Bulk modulus, mean nearest-neighbour distance and maximum zone-centre phonon frequency without LO shift across crystals that contain cadmium

Listed here are 8 crystals that contain cadmium together with their bulk modulus, mean nearest-neighbour distance and maximum zone-centre phonon frequency without LO shift, each obtained from a PBE calculation in VASP 6.6.1.

```
crystal             bulk modulus (GPa)  mean nearest-neighbour distance (Å)  max. phonon at Γ, no LO shift (cm⁻¹)
Cd4TeSeS2 (P3m1)                  45.1                                2.633                                 270.9
CdS (wurtzite)                    54.0                                2.568                                 281.1
Zn2Cd2TeSe3 (Pmm2)                47.0                                2.570                                 195.8
ZnCd3N (Pm-3m)                    60.2                                2.510                                 346.0
ZnCdHgTe3 (Imm2)                  37.3                                2.783                                 163.9
Zn2Cd2TeS3 (P3m1)                 50.9                                2.467                                 312.3
Zn2Cd2SeS3 (P3m1)                 57.0                                2.461                                 311.2
Cd2AsI (P3m1)                     15.8                                2.714                                 200.8
```

On the whole, the bulk modulus runs against the mean nearest-neighbour distance. Where the mean nearest-neighbour distance is larger, the bulk modulus is usually lower. Compare CdS with Zn2Cd2TeS3. The former has the larger mean nearest-neighbour distance, 2.568 Å against 2.467 Å, but its bulk modulus is higher, 54.0 GPa against 50.9 GPa. The largest mean nearest-neighbour distance in the set belongs to ZnCdHgTe3 (2.783 Å), and the smallest belongs to Zn2Cd2SeS3 (2.461 Å).

It should be kept in mind that calculations like these cannot tell whether all of the crystals are realisable, and some have never been made.